Calculated elastic constant C13, lattice parameter a and shear modulus of crystals of space group P-3m1

For 12 crystals of space group P-3m1, the following table gives the elastic constant C13, lattice parameter a and shear modulus as calculated with rev-vdW-DF2 in CP2K 2026.2.

```json
[
  {"crystal": "CdBi4Te7", "C13 (GPa)": 24, "a (Å)": 4.469, "shear modulus (GPa)": 17.66},
  {"crystal": "TiSeS", "C13 (GPa)": 16, "a (Å)": 3.411, "shear modulus (GPa)": 18.92},
  {"crystal": "Sc4GeTe7", "C13 (GPa)": 15, "a (Å)": 4.151, "shear modulus (GPa)": 19.75},
  {"crystal": "SnSeS", "C13 (GPa)": 19, "a (Å)": 3.829, "shear modulus (GPa)": 20.08},
  {"crystal": "HfSnSe4", "C13 (GPa)": 12, "a (Å)": 3.828, "shear modulus (GPa)": 20.16},
  {"crystal": "Cd2Bi2Se5", "C13 (GPa)": 28, "a (Å)": 4.162, "shear modulus (GPa)": 23.11},
  {"crystal": "Sr2Bi2Se5", "C13 (GPa)": 26, "a (Å)": 4.328, "shear modulus (GPa)": 24.03},
  {"crystal": "HfSnS4", "C13 (GPa)": 13, "a (Å)": 3.675, "shear modulus (GPa)": 25.56},
  {"crystal": "HfSeS", "C13 (GPa)": 10, "a (Å)": 3.684, "shear modulus (GPa)": 25.99},
  {"crystal": "PtSnS4", "C13 (GPa)": 22, "a (Å)": 3.651, "shear modulus (GPa)": 27.38},
  {"crystal": "MoSeS", "C13 (GPa)": 12, "a (Å)": 3.256, "shear modulus (GPa)": 35.19},
  {"crystal": "Sc2AlN3", "C13 (GPa)": 88, "a (Å)": 3.093, "shear modulus (GPa)": 151.99}
]
```

We find no clear connection between the elastic constant C13 and the lattice parameter a of these crystals. The elastic constant C13 is highest for Sc2AlN3, at 88 GPa, and lowest for HfSeS, at 10 GPa.